The table lists 7 crystals of space group Pmmm that contain oxygen with their net spin moment per atom, density of states near the Fermi level and degree of spin polarisation near the Fermi level. All values were calculated with PBE in CP2K. Before these calculations, all structures had been relaxed with PBEsol.

| crystal | net moment per atom (μB) | DOS within 0.2 eV of the Fermi level (states/eV per atom) | degree of spin polarisation (%) |
|---|---|---|---|
| KHf2FeO6 | 0.370 | 0.243 | 54 |
| MgFePb2O4 | 0.390 | 0.237 | 46 |
| CdFePb2O4 | 0.393 | 0.257 | 59 |
| CaFePb2O4 | 0.411 | 0.246 | 50 |
| SrMgMn2O5 | 0.758 | 0.114 | 49 |
| SrCaMn2O5 | 0.763 | 0.114 | 46 |
| BaSrMn2O5 | 0.784 | 0.137 | 35 |

Group the crystals that contain strontium. There are 3 of them, with a mean density of states near the Fermi level of 0.122 states/eV per atom. The others average 0.246 states/eV per atom. The table shows a trend. When the degree of spin polarisation near the Fermi level is higher, the density of states near the Fermi level is mostly higher too. MgFePb2O4 and SrMgMn2O5 are a counterexample. With 49 % against 46 %, SrMgMn2O5 has the higher degree of spin polarisation near the Fermi level. But its density of states near the Fermi level is lower: 0.114 states/eV per atom, against 0.237 states/eV per atom for MgFePb2O4.